**Table of mean nearest-neighbour distance, longitudinal speed of sound and shear modulus for crystals of space group P4/mmm**

Listed here are the mean nearest-neighbour distance, longitudinal speed of sound and shear modulus of 9 crystals of space group P4/mmm. Each value was computed with PBEsol in VASP.

| crystal | mean nearest-neighbour distance (Å) | longitudinal speed of sound (km/s) | shear modulus (GPa) |
|---|---|---|---|
| BaCaS2 | 3.021 | 5.07 | 31 |
| Na2HI | 2.984 | 3.42 | 10 |
| Ag2BrCl | 2.772 | 3.25 | 9 |
| TaCoRu2 | 2.667 | 5.92 | 138 |
| TiRu2Mo | 2.618 | 6.43 | 111 |
| AlCo2Ag | 2.599 | 5.61 | 68 |
| ZrTaSi2 | 2.598 | 5.38 | 59 |
| Li4SeS | 2.493 | 5.77 | 30 |
| CaCuO2 | 2.054 | 6.83 | 70 |

TaCoRu2 has the highest shear modulus in the table, 138 GPa. Ag2BrCl has the lowest shear modulus, 9 GPa. The longitudinal speed of sound and the shear modulus tend to go together. A higher longitudinal speed of sound usually comes with a higher shear modulus. An exception is Li4SeS. It has a higher longitudinal speed of sound than ZrTaSi2 (5.77 km/s and 5.38 km/s), yet a lower shear modulus (30 GPa and 59 GPa).